# Calculated density of states near the Fermi level and Fermi velocity for crystals of the CsCl type

This table collects 10 crystals of the CsCl type. Their density of states near the Fermi level and Fermi velocity were calculated with PySCF 2.15.1 at the WC level. We started from structures that had been relaxed with PBEsol. The mean atomic mass is not a calculated result. It follows directly from the formula.

```
crystal	DOS within 0.2 eV of the Fermi level (states/eV per atom)	mean atomic mass (u)	mean Fermi velocity (×10⁵ m/s)
PtSi	0.33	112	9.8
PdSi	0.33	67	9.7
NiSi	0.28	43	7.0
ScCu	0.67	54	5.0
NbCu	0.66	78	4.3
TiCu	0.76	56	3.1
ZrCu	1.32	77	3.1
HfCu	1.24	121	2.9
LuY	2.06	132	2.7
CePt	3.10	168	1.9
```

On the whole, density of states near the Fermi level and Fermi velocity move in opposite directions here: a higher density of states near the Fermi level usually comes with a lower Fermi velocity. The trend does not hold for PtSi and NiSi. PtSi has a higher density of states near the Fermi level than NiSi (0.33 states/eV per atom and 0.28 states/eV per atom). Its Fermi velocity of 9.8 ×10⁵ m/s is still higher than the 7.0 ×10⁵ m/s of NiSi.